### Calculated distance to the site's neighbours and change in volume per atom for point defects in crystals that contain titanium

Here you find 11 point defects in crystals that contain titanium, each with its distance to the site's neighbours and change in volume per atom. These numbers come from PET-OMat-S calculations run in UPET.

```
crystal    crystal structure                      defect  mean distance to neighbours (Å)  change in volume (%)
TiSiO4                 F-43m  Ga-doped, cell of 24 atoms                           1.8229                   4.4
Ti3In               P6_3/mmc  Hf-doped, cell of 24 atoms                           2.9924                   1.2
ZrTiO4                  Pnc2  Hf-doped, cell of 24 atoms                           2.0926                  −0.3
Mg2TiO4               spinel                    3.12% Cl                           2.3836                   1.6
Ti3Pd5                P4/mmm  Nb-doped, cell of 32 atoms                           2.9581                   0.4
TiMoN2                  C2/m   W-doped, cell of 32 atoms                           2.1486                   0.1
TiCrP                  P-62m                    16.7% As                           2.3826                   2.1
Zr2TiN3                P-3m1  Mn-doped, cell of 24 atoms                           2.2571                   0.9
TiAu2                 I4/mmm  Zn-doped, cell of 27 atoms                           2.8245                  −0.4
ZrTiPb2O6               P4mm                     8.33% N                           1.8323                   0.4
MgHfTiO5                C2/m  La-doped, cell of 48 atoms                           2.3737                   2.4
```

There is no clear connection between the distance to the site's neighbours and the change in volume per atom of these crystals. The mean distance to the site's neighbours is 2.1010 Å for the 5 crystals that contain oxygen and 2.5939 Å for all others. The largest distance to the site's neighbours in the table belongs to Hf-doped Ti3In, with 2.9924 Å, and the smallest to Ga-doped TiSiO4, with 1.8229 Å. Ga-doped TiSiO4 and ZrTiPb2O6 with 8.33% N have nearly the same distance to the site's neighbours (1.8229 Å and 1.8323 Å), but clearly different values of the change in volume per atom: 4.4 % and 0.4 %.